Here are the electron affinity, band gap and mean nearest-neighbour distance for 6 sheets that contain aluminium. All values were calculated with RPBE, using GPAW 26.7.0.

```
crystal  electron affinity (eV)  band gap (eV)  mean nearest-neighbour distance (Å)
Al4P3N                    3.909            1.2                                 2.05
Al3P2N                    2.875            1.8                                 1.98
AlN                       2.349            2.8                                 1.82
Al2PN                     3.619            1.0                                 1.94
AlP                       3.011            2.3                                 2.29
Al4PN3                    3.179            1.6                                 1.89
```

AlN has the largest band gap in the table, 2.8 eV, and Al2PN the smallest, 1.0 eV. Looking down the columns, the crystals with the larger electron affinity usually have the smaller band gap. This does not hold for Al4P3N and Al2PN. Although Al4P3N has a larger electron affinity, 3.909 eV against 3.619 eV, its band gap of 1.2 eV is larger than the 1.0 eV of Al2PN.